### Calculated defect formation energy and gap between filled and empty levels of sulfur vacancies

The following entries cover 9 sulfur vacancies. Their defect formation energy and gap between filled and empty levels are calculated values, obtained with PBE in CP2K.

```
crystal    crystal structure                                                                             defect  defect formation energy (eV)  gap between filled and empty levels (eV)
KS                     P-62m                                          S vacancy (site 2 of 2), cell of 35 atoms                           1.1                                       1.5
Zn5CdS6                 P3m1                                          S vacancy (site 3 of 6), cell of 35 atoms                           3.2                                       1.4
WMoS4                      –                          S vacancy (next to 2 Mo and 1 W), sheet, cell of 35 atoms                           2.9                                       1.0
NbReWS6                    –                          S vacancy (next to 2 Nb and 1 W), sheet, cell of 26 atoms                           2.8                                       1.0
GaInS2                     –                                  S vacancy (next to 3 Ga), sheet, cell of 35 atoms                           3.0                                       0.8
PtS                 P4_2/mmc              S vacancy, −0.75% biaxial strain in the (001) plane, cell of 31 atoms                           3.3                                       0.3
ZrSO                  P4/nmm                                                        S vacancy, cell of 47 atoms                           2.9                                       0.0
SnSeS                   Imma                                                        S vacancy, cell of 23 atoms                           1.1                                       0.0
Pb4TeSeS2                R3m  S vacancy (site 2 of 2), −2% biaxial strain in the (0001) plane, cell of 31 atoms                           2.2                                       0.0
```

The values give no sign of a systematic link between the defect formation energy and the gap between filled and empty levels. The energies given are for neutral defects, with atoms added or removed by exchange with the pure elements.